## Table of formation energy, mean nearest-neighbour distance and basal-plane lattice thermal conductivity at 300 K for crystals of space group R-3m

Using UPET with PET-OMAD-S, we computed the formation energy, mean nearest-neighbour distance and basal-plane lattice thermal conductivity at 300 K of 10 crystals of space group R-3m. The results are listed in the table. Unlike the other columns, the mean atomic mass did not come from the calculations, since it follows from the formula alone.

```
crystal,formation energy (eV/atom),mean atomic mass (u),mean nearest-neighbour distance (Å),basal-plane lattice thermal conductivity at 300 K (W/(m K))
Sc3InN4,-1.51,38.2,2.2443,13.24
RbLuTe2,-1.16,128.9,3.1746,1.58
ScAl2InN4,-1.08,33.7,2.1208,12.82
Ca2AsBr,-1.62,58.7,2.9418,1.74
ScAl2GaN4,-1.21,28.1,2.0812,12.86
GaAlN2,-0.77,31.2,2.0547,17.21
SrCN2,-0.91,31.9,1.5783,9.29
KBiTe2,-0.59,125.8,3.2298,1.51
YSc2In2N5,-1.12,47.8,2.2919,8.10
ScInN2,-0.94,46.9,2.2603,11.87
```

Of all the crystals in the table, GaAlN2 had the highest basal-plane lattice thermal conductivity at 300 K (17.21 W/(m K)), and KBiTe2 had the lowest basal-plane lattice thermal conductivity at 300 K (1.51 W/(m K)). When the crystals were compared, those with a higher mean atomic mass mostly had a lower basal-plane lattice thermal conductivity at 300 K.

This did not hold for Sc3InN4 and SrCN2. The mean atomic mass of Sc3InN4 was higher, 38.2 u against 31.9 u, yet its basal-plane lattice thermal conductivity at 300 K was higher, 13.24 W/(m K) against 9.29 W/(m K). For the 7 crystals that contain nitrogen, the mean basal-plane lattice thermal conductivity at 300 K came to 12.20 W/(m K), compared with 1.61 W/(m K) for all the others.

Calculations like these said nothing about whether the crystals can all be made. Some of them have never been more than paper structures.